This table gives mean nearest-neighbour distance, bulk modulus, density and minimum optical phonon frequency for 14 crystals of space group Pmn2_1. Calculations done in VASP 6.6.1 at the PBEsol level.

| crystal | mean nearest-neighbour distance (Å) | bulk modulus (GPa) | density (g/cm³) | min. optical phonon at Γ (cm⁻¹) |
|---|---|---|---|---|
| CdPbTe2 | 3.022 | 15.0 | 7.690 | 23 |
| AlCuTe2 | 2.549 | 54.7 | 5.304 | 43 |
| Ti2CoAuGe2 | 2.468 | 168.0 | 9.325 | 64 |
| NiRuGe2 | 2.399 | 184.8 | 9.100 | 96 |
| NiRuSiGe | 2.359 | 195.3 | 8.154 | 102 |
| NiPdSi2 | 2.334 | 176.1 | 6.929 | 110 |
| TiWO4 | 1.941 | 245.0 | 7.608 | 111 |
| FeTeSe | 2.410 | 122.3 | 8.018 | 123 |
| Ni2SiGe | 2.295 | 167.9 | 7.264 | 126 |
| FeTeS | 2.329 | 132.1 | 7.189 | 126 |
| TiSiO4 | 1.824 | 248.1 | 4.256 | 128 |
| TiWN | 2.059 | 288.4 | 11.483 | 134 |
| ScNbSi2 | 2.520 | 147.5 | 4.995 | 155 |
| AlHO2 | 1.361 | 178.8 | 3.562 | 267 |

As mean nearest-neighbour distance goes up, minimum optical phonon frequency mostly goes down. A few rows do not fit. ScNbSi2 is an exception with respect to TiWO4. Its mean nearest-neighbour distance is larger (2.520 Å against 1.941 Å), but its minimum optical phonon frequency is higher (155 cm⁻¹ against 111 cm⁻¹).